# Calculated formation energy and band gap of crystals that contain gallium

Given: the formation energy and band gap of 18 crystals that contain gallium, as calculated with PBEsol in Quantum ESPRESSO. The mean atomic mass follows directly from the formula and is not a calculated value.

| crystal | structure | formation energy (eV/atom) | mean atomic mass (u) | band gap (eV) |
|---|---|---|---|---|
| GaIn3O6 | Pm | -1.698 | 51 | 0.860 |
| GaBSeO2 | Ima2 | -1.480 | 38 | 0.853 |
| Y2Sc2AlGaN6 | C2 | -1.425 | 37 | 0.712 |
| Sc3Ga2InN6 | C2/c | -1.040 | 39 | 1.577 |
| V3Ga3N8 | Pm | -0.557 | 34 | 0.629 |
| Al3Ga2InP2N4 | Cm | -0.508 | 38 | 0.000 |
| TiGaSb | Fdd2 | -0.412 | 80 | 0.000 |
| GaCuSiSe4 | Aem2 | -0.398 | 68 | 0.427 |
| Ga4InAsP4 | R3m | -0.327 | 59 | 0.814 |
| Y2GaBSb4 | Pm | -0.311 | 93 | 0.000 |
| GaIn4As4P | R3m | -0.208 | 86 | 0.000 |
| Ga2In2SbP3 | Amm2 | -0.184 | 73 | 0.000 |
| AlGa4Sb3As2 | R3m | -0.166 | 82 | 0.000 |
| Ga2InSb3 | Cmc2_1 | -0.092 | 103 | 0.000 |
| GaIn3Sb4 | Cm | -0.077 | 113 | 0.000 |
| Ga2InN3 | P2_1/m | -0.069 | 49 | 0.000 |
| KGa3 | Fm-3m | 0.137 | 62 | 0.000 |
| GaGe | wurtzite | 0.181 | 71 | 0.000 |

The formation energy ranges from -1.698 eV/atom for GaIn3O6 to 0.181 eV/atom for GaGe. Crystals with a higher formation energy mostly have a smaller band gap. Ga4InAsP4 and Al3Ga2InP2N4 go against it. Although the formation energy of Ga4InAsP4 (-0.327 eV/atom) is higher than that of Al3Ga2InP2N4 (-0.508 eV/atom), its band gap (0.814 eV) is larger than the 0.000 eV of Al3Ga2InP2N4. Calculations of this kind do not show whether all of these crystals can be made, and some exist only on paper.